# Minimum direct gap and volume per atom across crystals that contain tin

We collect here the minimum direct gap and volume per atom of 7 crystals that contain tin. rSCAN calculations in VASP provide every value.

\begin{tabular}{lrrr}
\hline
crystal & structure & minimum direct gap (eV) & volume per atom (Å³) \\
\hline
Ba2SrSn3O9 & P4/mmm & 2.33 & 13.8 \\
Nb2SnPb3O9 & Pm & 2.42 & 15.5 \\
ZrTiSn2O6 & P4mm & 2.63 & 13.6 \\
SnO2 & I4\_1/amd & 2.72 & 13.5 \\
Si3Ge2SnN8 & C2 & 2.98 & 11.0 \\
SrSnO3 & cubic perovskite & 3.03 & 13.4 \\
Hf2GeSnO8 & Cmm2 & 3.22 & 11.5 \\
\hline
\end{tabular}

The volume per atom and the minimum direct gap mostly move in opposite directions in this table. One exception involves Nb2SnPb3O9 and Ba2SrSn3O9. Although Nb2SnPb3O9 has the larger volume per atom, with 15.5 Å³ against 13.8 Å³, its minimum direct gap of 2.42 eV is larger than that of Ba2SrSn3O9, 2.33 eV. At the top of the range in minimum direct gap stands Hf2GeSnO8 with 3.22 eV. At the bottom stands Ba2SrSn3O9 with 2.33 eV.